For 15 crystals that contain zirconium, densities of states near the Fermi level were calculated with CP2K 2026.2 at the PBE level, and the results are collected below. All structures come from an earlier relaxation with PBEsol. As for the mean atomic mass, it is given by the formula rather than computed.

<table>
<tr><th>crystal</th><th>structure</th><th>mean atomic mass (u)</th><th>DOS within 0.2 eV of the Fermi level (states/eV per atom)</th></tr>
<tr><td>ZrWTe8</td><td>P422</td><td>129.59</td><td>0.28</td></tr>
<tr><td>Zr3Nb2Al</td><td>R32</td><td>81.08</td><td>1.14</td></tr>
<tr><td>Zr4In2CN</td><td>P-3m1</td><td>77.57</td><td>0.34</td></tr>
<tr><td>ZrGa2Cu</td><td>P4/nmm</td><td>73.55</td><td>0.37</td></tr>
<tr><td>ZrHf2S6</td><td>Immm</td><td>71.17</td><td>0.16</td></tr>
<tr><td>YZrFe4</td><td>F-43m</td><td>67.25</td><td>0.62</td></tr>
<tr><td>ZrNb3C2</td><td>Cm</td><td>65.66</td><td>0.67</td></tr>
<tr><td>ZrTaNb2N4</td><td>P3m1</td><td>64.25</td><td>0.20</td></tr>
<tr><td>ZrHfCo4Si4</td><td>C2/m</td><td>61.78</td><td>0.51</td></tr>
<tr><td>Zr4HfN5</td><td>C2/m</td><td>61.34</td><td>0.32</td></tr>
<tr><td>Zr2CS</td><td>P6_3/mmc</td><td>56.63</td><td>0.19</td></tr>
<tr><td>ZrMoC2</td><td>P3m1</td><td>52.80</td><td>0.46</td></tr>
<tr><td>ZrSi2</td><td>Fddd</td><td>49.13</td><td>0.32</td></tr>
<tr><td>Zr2NbO6</td><td>Immm</td><td>41.26</td><td>0.63</td></tr>
<tr><td>ZrV2N3</td><td>Immm</td><td>39.19</td><td>0.71</td></tr>
</table>

Here, density of states near the Fermi level seems unrelated to mean atomic mass. Averaged over the 4 crystals that contain niobium, the density of states near the Fermi level is 0.66 states/eV per atom, compared with 0.39 states/eV per atom for all others. At 1.14 states/eV per atom, the density of states near the Fermi level of Zr3Nb2Al is the highest in the set, while ZrHf2S6 comes lowest with 0.16 states/eV per atom.

Some of these crystals exist only on paper, and calculations like these do not tell whether all of them can be made.